# Computed maximum atomic spin moment, substitution energy and change in volume per atom in point defects in crystals that contain iron

Using the unnamed code with HSE06, I calculated the maximum atomic spin moment, substitution energy and change in volume per atom of 7 point defects in crystals that contain iron, as listed below.

\begin{tabular}{lrrrrr}
\hline
crystal & crystal structure & defect & max. spin moment of an atom (μB) & substitution energy (eV) & change in volume (\%) \\
\hline
MnFe2O4 & spinel & Pt-doped, cell of 28 atoms & 4.32 & 3.495 & 0.79 \\
BiFeO3 & R3c & Ta-doped, cell of 40 atoms & 4.06 & -3.002 & -0.20 \\
FePt3 & P4/mmm & Ni-doped, cell of 32 atoms & 3.93 & 0.832 & -0.19 \\
FeCo2Si & Heusler & Pb-doped, cell of 32 atoms & 3.33 & 3.425 & 3.48 \\
AlFeCo2 & Heusler & Ir-doped, cell of 32 atoms & 3.22 & -1.237 & 1.82 \\
Fe & fcc & Ag-doped, cell of 27 atoms & 3.22 & 1.016 & 1.84 \\
LiLa2FeO6 & R-3 & Ru-doped, cell of 40 atoms & 2.72 & 0.107 & 1.93 \\
\hline
\end{tabular}

There was a general tendency for a larger change in volume per atom to go with a smaller maximum atomic spin moment. Pb-doped FeCo2Si and Ir-doped AlFeCo2 did not fit this. The change in volume per atom of Pb-doped FeCo2Si was larger (3.48 % against 1.82 %), but its maximum atomic spin moment was larger, 3.33 μB against 3.22 μB.

The defects were neutral, and their energies were for atoms exchanged with the pure elements.